Crystals that contain nickel, with calculated formation energy and mean nearest-neighbour distance

For 8 crystals that contain nickel we calculated the formation energy and mean nearest-neighbour distance with MACE-MPA-0, using MACE, and collected the results in the table below. These results do not establish that every crystal in the set can be made, and some of them exist only on paper.

```
crystal      structure  formation energy (eV/atom)  mean nearest-neighbour distance (Å)
NiPdSn2         Pmn2_1                      −0.334                               2.6401
FeCoNi3Pt3       P-4m2                      −0.124                               2.6096
Mg2Co3Ni3C2      P-4m2                      −0.102                               2.0438
V4Co3Ni5Sn4      P-43m                      −0.085                               2.5964
MnNi3             Pmmm                      −0.051                               2.4937
NiCu5             C2/m                       0.005                               2.5455
MnCoNi            P3m1                       0.093                               2.4362
NiPb2N2         I4/mmm                       0.554                               2.0246
```

As a rule, the formation energy is lower where the mean nearest-neighbour distance is larger. This is a tendency, not a strict law. Compare NiCu5 with Mg2Co3Ni3C2. Although NiCu5 has the larger mean nearest-neighbour distance (2.5455 Å, against 2.0438 Å), its formation energy of 0.005 eV/atom is higher than the −0.102 eV/atom of Mg2Co3Ni3C2. The formation energy ranges from −0.334 eV/atom for NiPdSn2 to 0.554 eV/atom for NiPb2N2. With mean nearest-neighbour distances of 2.0438 Å and 2.0246 Å, Mg2Co3Ni3C2 and NiPb2N2 are nearly alike in this respect. Their formation energies, however, are −0.102 eV/atom and 0.554 eV/atom.